Density and mean nearest-neighbour distance of crystals of space group P6/mmm

Below are the density and mean nearest-neighbour distance of 13 crystals of space group P6/mmm. They were calculated with PET-MAD-S 1.6. The program was UPET 0.3.1.

```
crystal  density (g/cm³)  mean nearest-neighbour distance (Å)
ThAg2             10.714                                 2.97
YMg3Si2            2.913                                 2.82
NaAu2             12.050                                 2.78
LaPt5             16.520                                 2.77
BaSi2              4.276                                 2.76
SrZn5              6.290                                 2.72
Ta                16.474                                 2.72
Ti                 4.642                                 2.71
Nb                 8.351                                 2.66
NbGa2              8.121                                 2.64
CoSn               8.888                                 2.59
ThIr3B2           16.483                                 2.41
ScBe5              2.397                                 2.26
```

Among these crystals, the mean nearest-neighbour distance is largest for ThAg2 (2.97 Å). It is smallest for ScBe5 (2.26 Å). No clear link between the mean nearest-neighbour distance and the density appears in this table. LaPt5 and BaSi2 have nearly the same mean nearest-neighbour distance, 2.77 Å and 2.76 Å. Their density differs clearly, with 16.520 g/cm³ against 4.276 g/cm³.